Calculated band gaps of crystals of space group I-4m2 that contain phosphorus

This table contains calculated band gaps for 6 crystals of space group I-4m2 that contain phosphorus. Method: LAK. Program: VASP 6.6.1. Lattice parameters and atomic positions come from an earlier relaxation with PBE. Mean atomic masses are taken from the formulas, not from the calculations.

\begin{tabular}{lrr}
\hline
crystal & band gap (eV) & mean atomic mass (u) \\
\hline
LuScAsP & 0.0 & 81.46 \\
In3Sb2P & 0.2 & 103.16 \\
In3AsP2 & 1.0 & 80.22 \\
Al5As2P3 & 2.2 & 37.77 \\
Al2Ga3P5 & 2.3 & 41.80 \\
Al4GaP5 & 2.4 & 33.25 \\
\hline
\end{tabular}

Where the mean atomic mass is higher, the band gap is mostly smaller. Against the trend, In3Sb2P, although its mean atomic mass (103.16 u) is higher than that of LuScAsP (81.46 u), has a band gap of 0.2 eV, which is larger than the 0.0 eV of LuScAsP. LuScAsP has the smallest band gap in the table, at 0.0 eV. The largest band gap, 2.4 eV, is found for Al4GaP5.